For 16 crystals of two elements, the densities were computed with the unnamed code using RPBE. The values are collected in the table below. The mean atomic mass is not a calculated result. It follows directly from the chemical formula.

```
crystal    structure  density (g/cm³)  mean atomic mass (u)
Ta2N              P1            15.15                 125.3
MnPt          P4/mmm            13.34                 125.0
YSb        rock salt             5.70                 105.3
LiHg       CsCl type             8.60                 103.8
SnAs       rock salt             6.39                  96.8
YRh        CsCl type             7.65                  95.9
LuN        rock salt            11.33                  94.5
As2Se       I4_1/amd             5.59                  76.3
La2O3          P-3m1             6.32                  65.2
SnO2            Pa-3             7.08                  50.2
YbH3           Fm-3m             8.61                  44.0
BeSe     zinc blende             4.10                  44.0
NiO        rock salt             6.35                  37.3
ScAl       CsCl type             3.01                  36.0
TiAl3         I4/mmm             3.29                  32.2
MgS      zinc blende             1.97                  28.2
```

The table shows a general tendency for the mean atomic mass to rise with the density, even if individual crystals depart from it. A comparison of YbH3 with YSb runs the other way. With 8.61 g/cm³ against 5.70 g/cm³, the density of YbH3 is higher, while its mean atomic mass, 44.0 u against 105.3 u, is lower. YSb is the less dense of the two, even though its atoms are heavier than those of YbH3. The cause lies in the space they occupy: the volume per atom is 30.71 Å³ for YSb, against 8.49 Å³ for YbH3. Since density is mean atomic mass over volume per atom, the extra room more than offsets the extra mass. Similar as they are in density (6.39 g/cm³ for SnAs, 6.35 g/cm³ for NiO), these two crystals are far apart in mean atomic mass (96.8 u and 37.3 u).